For 18 crystals of four elements we computed the density and transverse speed of sound with PBEsol in VASP, and the results are collected in the table.

```
crystal      structure  density (g/cm³)  transverse speed of sound (km/s)
Na3CaBiSe4       P-43m            3.726                              1.29
LiHgAs3O6           R3            4.210                              1.62
Cd3TeSeS          Imm2            5.506                              1.65
AuPdSnSb          P3m1           10.602                              1.68
In2CuAgTe4         I-4            6.053                              1.69
ZnBeCdTe3           Cc            5.697                              2.02
KNa3Mg4Sb4        I4mm            3.396                              2.08
AlIn2SbAs2          Cm            5.173                              2.29
NaPTeSe            R3m            4.571                              2.31
Li2LuBiS4         C2/m            5.511                              2.34
LuYNi2Sb2        P-4m2            8.585                              2.75
Al3GaSb2As2       Pmm2            4.359                              2.79
SrMnWO6           P312            5.897                              2.79
K2Be2SbAs        P-6m2            3.272                              2.88
Al3BSb2As2        Amm2            4.332                              2.94
Al2InAsP2         P3m1            3.707                              3.22
ZrHfGe2O8        I-4m2            6.467                              3.69
Al2B2PN3            Pm            3.168                              5.89
```

The transverse speed of sound spans the range from 1.29 km/s for Na3CaBiSe4 to 5.89 km/s for Al2B2PN3. We looked for a trend between the density and the transverse speed of sound here and found none worth stating.